Calculations with MACE-MPA-0 in MACE give the density and shear modulus of the 6 crystals of space group R3m shown in the table.

```json
[
  {"crystal": "Al2Ga3As4N", "density (g/cm³)": 4.50, "shear modulus (GPa)": 22},
  {"crystal": "Li4ZnRh2Pb", "density (g/cm³)": 6.93, "shear modulus (GPa)": 24},
  {"crystal": "Si2Ge5Sn3", "density (g/cm³)": 4.97, "shear modulus (GPa)": 26},
  {"crystal": "AlCu2Ag", "density (g/cm³)": 7.51, "shear modulus (GPa)": 36},
  {"crystal": "Al7GaAu4", "density (g/cm³)": 7.76, "shear modulus (GPa)": 42},
  {"crystal": "Ni2Pd2Rh3", "density (g/cm³)": 11.05, "shear modulus (GPa)": 96}
]
```

A higher density tends to go with a higher shear modulus. Li4ZnRh2Pb departs from this: its density is higher than that of Si2Ge5Sn3 (6.93 g/cm³ against 4.97 g/cm³), yet its shear modulus is lower (24 GPa against 26 GPa). The shear modulus ranges from 22 GPa for Al2Ga3As4N to 96 GPa for Ni2Pd2Rh3.